### Volume per atom and Debye temperature for crystals that contain silicon

Listed here are 9 crystals that contain silicon with their volume per atom and Debye temperature. I obtained every value from PBEsol calculations run in the unnamed code.

```
crystal    structure  volume per atom (Å³)  elastic Debye temperature (K)
Nb2CoSi2        Immm                 13.87                            600
LiIr2Si      Heusler                 11.92                            447
Si4SnC            P1                 18.02                            519
Ca6SiSnN2      Fm-3m                 22.02                            418
Si11Pb          P3m1                 21.28                            422
SiGe4           R-3m                 22.17                            389
Si5Ge7Sn2       Imm2                 23.09                            369
CrSi2         I4/mmm                 11.61                            858
Si5GeN8          I-4                  9.87                            914
```

The volume per atom is largest for Si5Ge7Sn2 and smallest for Si5GeN8. I see a general tendency for the volume per atom to decrease as the Debye temperature increases. Nb2CoSi2 and LiIr2Si go against this: Nb2CoSi2 has the higher Debye temperature of the two (600 K against 447 K), yet its volume per atom is larger (13.87 Å³ against 11.92 Å³). Among the 3 entries that contain tin, the volume per atom averages 21.04 Å³. The remaining crystals average 15.12 Å³.